## Calculated band gap and effective electron mass for crystals of space group P6_3mc

The rows hold 6 crystals of space group P6_3mc. Their band gap and effective electron mass are calculated values, obtained with PBEsol in GPAW. The geometries come from an earlier relaxation with PBE. The mean atomic mass was not computed. It is read off the chemical formula.

| crystal | band gap (eV) | electron mass (mₑ) | mean atomic mass (u) |
|---|---|---|---|
| TiSiO4 | 3.99 | 2.8 | 23.32 |
| ZrSi2C3 | 0.58 | 0.5 | 30.57 |
| GeSiC2 | 1.77 | 0.4 | 31.18 |
| SnSiO4 | 2.75 | 0.5 | 35.13 |
| MgBeSe2 | 2.50 | 0.2 | 47.81 |
| HfSiC2 | 0.99 | 0.3 | 57.65 |

No crystal in the table exceeds TiSiO4 in effective electron mass, at 2.8 mₑ. None falls below MgBeSe2, at 0.2 mₑ. Where the mean atomic mass is higher, the effective electron mass is mostly smaller. One exception is SnSiO4. Its mean atomic mass is higher than that of GeSiC2, 35.13 u against 31.18 u. Yet its effective electron mass is larger, 0.5 mₑ against 0.4 mₑ.